This table holds formation energies for 11 crystals of four elements. The values come from LDA calculations in VASP 6.6.1. The column for mean atomic mass is derived from the formula alone.

| crystal | structure | mean atomic mass (u) | formation energy (eV/atom) |
|---|---|---|---|
| Y2ScAlN4 | R-3m | 38.22 | -1.8868 |
| ZrTiMo2N4 | Pmm2 | 48.38 | -1.3248 |
| CoPd2RuSi8 | P2/m | 49.79 | -0.4121 |
| Ti4ZnSnN2 | P-6m2 | 50.45 | -1.3181 |
| ZrNbSiN | R3m | 56.56 | -1.0876 |
| ZrTiTa2Si4 | Pmm2 | 76.67 | -0.4357 |
| Zn3CdTe2S2 | P3m1 | 78.48 | -0.4936 |
| NiPtSiGe | P2_1 | 88.62 | -0.5362 |
| ZrHfSiGe | Pmm2 | 92.61 | -0.6052 |
| Si2Ge2Sn3Pb | Fmm2 | 95.59 | 0.1696 |
| OsPbAsP | P3m1 | 125.83 | 0.2651 |

OsPbAsP has the highest formation energy in the table (0.2651 eV/atom), and Y2ScAlN4 has the lowest (-1.8868 eV/atom). As a rule, a higher formation energy goes with a higher mean atomic mass in this table.

Compare CoPd2RuSi8 and ZrHfSiGe: the formation energy is -0.4121 eV/atom against -0.6052 eV/atom, the mean atomic mass 49.79 u against 92.61 u, so CoPd2RuSi8 combines a higher formation energy with a mean atomic mass that is lower. ZrTiTa2Si4 and NiPtSiGe also deviate. The formation energy of ZrTiTa2Si4 is higher (-0.4357 eV/atom against -0.5362 eV/atom), but its mean atomic mass, 76.67 u, is lower than the 88.62 u of NiPtSiGe. Averaged over the 4 crystals that contain nitrogen, the formation energy is -1.4043 eV/atom. The remaining crystals average -0.2926 eV/atom.